## Maximum atomic spin moment and band gap on the k-point mesh for crystals of space group Imma

The data cover 9 crystals of space group Imma. Their maximum atomic spin moment and band gap on the k-point mesh were computed in VASP 6.6.1 at the r2SCAN level. Before these calculations, all structures were relaxed with PBE+U. Gaps under 0.1 eV are given as zero.

| crystal | max. spin moment of an atom (μB) | gap on the k-point mesh (eV) |
|---|---|---|
| NaZrNiO4 | 0.99 | 0.5 |
| GaNiAg2F7 | 1.76 | 1.8 |
| NaCaNi2F7 | 1.76 | 3.1 |
| RbNi2F5 | 1.78 | 0.5 |
| VAlAg2O4 | 1.88 | 0.7 |
| RbCrAgF6 | 2.71 | 0.0 |
| GaCoAg2F7 | 2.76 | 0.8 |
| CrCo3Ge2O8 | 3.12 | 0.0 |
| Na2MgCoF7 | 3.25 | 1.2 |

These data show no clear dependence of the band gap on the k-point mesh on the maximum atomic spin moment. A mean maximum atomic spin moment of 3.04 μB holds for the 3 crystals that contain cobalt. The remaining crystals give a mean of 1.81 μB. The largest value of the maximum atomic spin moment is 3.25 μB, for Na2MgCoF7. The smallest is 0.99 μB, for NaZrNiO4. NaCaNi2F7 and RbNi2F5 have nearly the same maximum atomic spin moment, at 1.76 μB and 1.78 μB. Their values of the band gap on the k-point mesh differ clearly, at 3.1 eV and 0.5 eV.